I ran PET-OMat-S calculations in UPET for 9 crystals of space group P4/nmm, and the table gives the resulting density and mean nearest-neighbour distance. The mean atomic mass did not need a calculation and simply followed from the chemical formula.

| crystal | mean atomic mass (u) | density (g/cm³) | mean nearest-neighbour distance (Å) |
|---|---|---|---|
| FeS | 44 | 5.0 | 2.1726 |
| Lu2BiN | 143 | 10.8 | 2.4482 |
| ScAgC2 | 44 | 5.7 | 1.8164 |
| MnZnSb2 | 91 | 7.0 | 2.7729 |
| TaMnP | 89 | 11.1 | 2.4277 |
| CoNiPt | 104 | 13.8 | 2.5198 |
| TiTaN | 81 | 10.4 | 2.1886 |
| GaIrRe6 | 172 | 19.0 | 2.6739 |
| TaSiAs | 95 | 9.6 | 2.6208 |

There was a general tendency for a larger mean nearest-neighbour distance to go with a higher mean atomic mass. MnZnSb2 and Lu2BiN did not fit this. The mean nearest-neighbour distance of MnZnSb2 was larger (2.7729 Å against 2.4482 Å), but its mean atomic mass was lower, 91 u against 143 u.